The table lists mean nearest-neighbour distance and band gap for 10 crystals that contain sodium. All values were calculated at the PBE level with SIESTA.

```
crystal        structure  mean nearest-neighbour distance (Å)  band gap (eV)
NaAuF4            I4/mcm                               2.0591           1.80
Na2LiScF6          Fm-3m                               2.1661           6.11
NaLuO2              R-3m                               2.3256           3.58
Na3ScCl4F2        I4/mmm                               2.3420           4.18
Na4ClF3            Pm-3m                               2.5325           5.42
NaSnP             P6_3mc                               2.7551           0.53
NaLiSe      half-Heusler                               2.8219           2.52
NaS            CsCl type                               2.9613           0.00
Na6ZnCd2            C2/m                               3.0163           0.00
NaGaCd2            F-43m                               3.0549           0.00
```

Of all entries, NaGaCd2 has the largest mean nearest-neighbour distance, 3.0549 Å. NaAuF4 has the smallest one, 2.0591 Å. Crystals with a larger band gap mostly have a smaller mean nearest-neighbour distance. Compare Na4ClF3 (band gap 5.42 eV, mean nearest-neighbour distance 2.5325 Å) with NaAuF4 (band gap 1.80 eV, mean nearest-neighbour distance 2.0591 Å). Here the crystal with the larger band gap has the larger mean nearest-neighbour distance.